We calculate formation energy and density of states near the Fermi level for 10 crystals that contain iridium with PBEsol, using VASP, and list them below. The calculations do not produce the mean atomic mass. The formula determines it.

```
crystal     structure  mean atomic mass (u)  formation energy (eV/atom)  DOS within 0.2 eV of the Fermi level (states/eV per atom)
NbPtIrRu         P4mm                   145                       -0.22                                                       0.74
Pd2RhIr          C2/m                   127                        0.09                                                       1.47
NiIr           P4/mmm                   125                        0.05                                                       1.21
NiIr             P3m1                   125                        0.08                                                       1.53
Co3NiIr2         C2/m                   103                        0.05                                                       1.33
Al4Ir3           C2/m                    98                       -0.45                                                       0.44
AlCdIr4B4        C2/m                    95                       -0.29                                                       0.24
LiZn2Ir       Heusler                    82                       -0.32                                                       0.28
Al2Ni2CuIr      P-4m2                    71                       -0.10                                                       0.72
LiAl2Ir       Heusler                    63                       -0.72                                                       0.39
```

The formation energy is highest for Pd2RhIr, at 0.09 eV/atom, and lowest for LiAl2Ir, at -0.72 eV/atom. Crystals with a higher density of states near the Fermi level tend to have a higher formation energy as well. Exceptions exist, among them Al4Ir3 and AlCdIr4B4. The density of states near the Fermi level of Al4Ir3 is higher (0.44 states/eV per atom versus 0.24 states/eV per atom), while its formation energy is lower (-0.45 eV/atom versus -0.29 eV/atom).